Results for gallium-doped crystals: change in volume per atom and maximum atomic spin moment

We computed the change in volume per atom and maximum atomic spin moment of 10 gallium-doped crystals at the r2SCAN level in VASP, and the table gathers the values.

| crystal | crystal structure | defect | change in volume (%) | max. spin moment of an atom (μB) |
|---|---|---|---|---|
| ZnSiO3 | R3m | Ga-doped, cell of 35 atoms | -0.8 | 0.0 |
| MgSiO3 | Cmcm | Ga-doped, cell of 30 atoms | 3.1 | 0.1 |
| Mg2SiSnO6 | R3 | Ga-doped, cell of 40 atoms | -1.2 | 0.1 |
| Mg2SiO4 | Cmc2_1 | Ga-doped, cell of 42 atoms | 2.1 | 0.1 |
| Si3Sn3N8 | P-6 | Ga-doped, cell of 28 atoms | 2.5 | 0.2 |
| ZnS | zinc blende | Ga-doped, cell of 32 atoms | 1.7 | 0.3 |
| SnSiO4 | P2_1 | Ga-doped, cell of 24 atoms | 3.0 | 0.5 |
| ZrO2 | P2_1/c | Ga-doped, cell of 24 atoms | -0.7 | 0.6 |
| Cr2CoO4 | spinel | Ga-doped, cell of 28 atoms | 0.5 | 2.9 |
| MnS | R-3m | Ga-doped, cell of 28 atoms | 0.2 | 4.3 |

The maximum atomic spin moment and the change in volume per atom vary largely independently of each other across the table. Of all the entries, Ga-doped MgSiO3 reaches the largest change in volume per atom (3.1 %), while Ga-doped Mg2SiSnO6 has the smallest change in volume per atom (-1.2 %).